# Computed work function and mean nearest-neighbour distance for films with (010) faces that contain silicon

Calculated values, LDA in GPAW: work function and mean nearest-neighbour distance for 9 films with (010) faces that contain silicon, one row per crystal.

```
crystal        crystal structure    film  work function (eV)  mean nearest-neighbour distance (Å)
CaHfSi2(010)                Amm2   6.0 Å               3.887                                 2.59
ZrTiSi2(010)              Pmc2_1   5.1 Å               4.152                                 2.49
TiTaSi2(010)                Cmmm  11.1 Å               4.176                                 2.55
TiSi(010)                   Pnma   7.2 Å               4.202                                 2.42
W3Si4Ge2(010)               C2/m   9.1 Å               4.630                                 2.51
TiVSi4(010)                 Amm2   6.9 Å               4.725                                 2.42
TiSi2(010)                  Fddd  10.2 Å               4.845                                 2.49
NiPdSi2(010)              Pmn2_1  10.7 Å               4.949                                 2.31
Ni2SiGe(010)              P2_1/m  10.1 Å               5.002                                 2.25
```

Of all rows, CaHfSi2(010) shows the largest mean nearest-neighbour distance, at 2.59 Å. The smallest mean nearest-neighbour distance belongs to Ni2SiGe(010), at 2.25 Å. Crystals with a larger mean nearest-neighbour distance mostly have a smaller work function, though not in every case. Compare TiSi2(010) and TiSi(010). The mean nearest-neighbour distance of TiSi2(010) is larger (2.49 Å against 2.42 Å), and still its work function is larger (4.845 eV against 4.202 eV).